We report the volume per atom and formation energy of 12 crystals of space group P-3m1 that contain carbon. The values were obtained from PBEsol calculations in VASP.

\begin{tabular}{lrr}
\hline
crystal & volume per atom (Å³) & formation energy (eV/atom) \\
\hline
Ti4Al2PC & 14.93 & -0.705 \\
TaNbC & 13.71 & -0.608 \\
Zr4Nb2CN5 & 11.45 & -1.530 \\
Hf3Nb3Al6C10 & 11.38 & -0.484 \\
HfTa2C3 & 11.33 & -0.824 \\
ZrTa5C6 & 11.22 & -0.729 \\
Hf4Nb2CN5 & 11.16 & -1.556 \\
HfTa5C6 & 11.15 & -0.746 \\
TiTa5C6 & 10.81 & -0.729 \\
TiTaNbC3 & 10.65 & -0.773 \\
Ti4Nb2CN5 & 9.82 & -1.518 \\
V3WC4 & 9.44 & -0.156 \\
\hline
\end{tabular}

The formation energy does not follow the volume per atom in any clear way here. A similar volume per atom does not guarantee a similar formation energy. Zr4Nb2CN5 and HfTa2C3 have a volume per atom of 11.45 Å³ and 11.33 Å³ but a formation energy of −1.530 eV/atom and −0.824 eV/atom.

These calculations do not establish that every crystal considered here can be made. Some are known only on paper.